Table lists 8 crystals that contain lead with minimum direct gap and density, calculated with PBE in VASP 6.6.1.

| crystal | structure | minimum direct gap (eV) | density (g/cm³) |
|---|---|---|---|
| ScTaPb2O6 | Amm2 | 2.921 | 8.6 |
| Hg2Pb2Se3S | Pm | 0.501 | 7.5 |
| SnPbTeSe | Cm | 0.301 | 7.0 |
| Zn2Pb4Te5Se | Pm | 0.946 | 6.7 |
| Ga2PbO4 | Ama2 | 3.542 | 6.1 |
| SnPb2S4 | Ama2 | 1.836 | 5.7 |
| SiPb2N2Cl2 | C2/m | 2.557 | 5.6 |
| K2MgPbO4 | F-43m | 1.196 | 3.3 |

Of all entries, Ga2PbO4 has the largest minimum direct gap and SnPbTeSe the smallest (3.542 eV and 0.301 eV). Checked minimum direct gap against density: no clear connection in these data. 3 crystals contain selenium. Their mean minimum direct gap is 0.583 eV, against 2.410 eV for the rest.